## Properties of crystals that contain germanium: mean nearest-neighbour distance and density

Listed here are mean nearest-neighbour distance and density for 13 crystals that contain germanium. The values were obtained from calculations with HSE06 in the unnamed plane-wave code. The mean atomic mass is not a calculated result. It follows directly from the chemical formula.

| crystal | mean atomic mass (u) | mean nearest-neighbour distance (Å) | density (g/cm³) |
|---|---|---|---|
| NiPtGe2 (Pmc2_1) | 99.76 | 2.39 | 11.268 |
| TaVGe (P4/nmm) | 101.51 | 2.57 | 11.175 |
| PtGe2 (Pnnm) | 113.45 | 2.50 | 10.752 |
| Pt4Si3Ge5 (P-43m) | 102.31 | 2.54 | 9.883 |
| VGe (P2_13) | 61.79 | 2.42 | 7.347 |
| GeO2 (Pbcn) | 34.88 | 1.86 | 6.375 |
| Zn4Si3GeO12 (R3) | 30.52 | 1.83 | 5.871 |
| Mg2HfGeSe6 (R3) | 77.36 | 2.60 | 5.491 |
| SiGe3Sn2 (Imm2) | 80.57 | 2.49 | 5.143 |
| Cd2Ge2AsP3 (C2) | 67.24 | 2.41 | 4.820 |
| MgZnGe2As4 (I-4) | 66.83 | 2.46 | 4.670 |
| SiGe (Iba2) | 50.36 | 2.37 | 4.292 |
| MgGeS3 (R-3) | 38.62 | 2.41 | 3.397 |

In general, the mean atomic mass is higher where the mean nearest-neighbour distance is larger. An exception is seen for MgZnGe2As4 and NiPtGe2: MgZnGe2As4 has the larger mean nearest-neighbour distance of the two (2.46 Å against 2.39 Å), yet its mean atomic mass is lower (66.83 u against 99.76 u). Of the listed crystals, Mg2HfGeSe6 has the largest mean nearest-neighbour distance, at 2.60 Å, and Zn4Si3GeO12 the smallest, at 1.83 Å.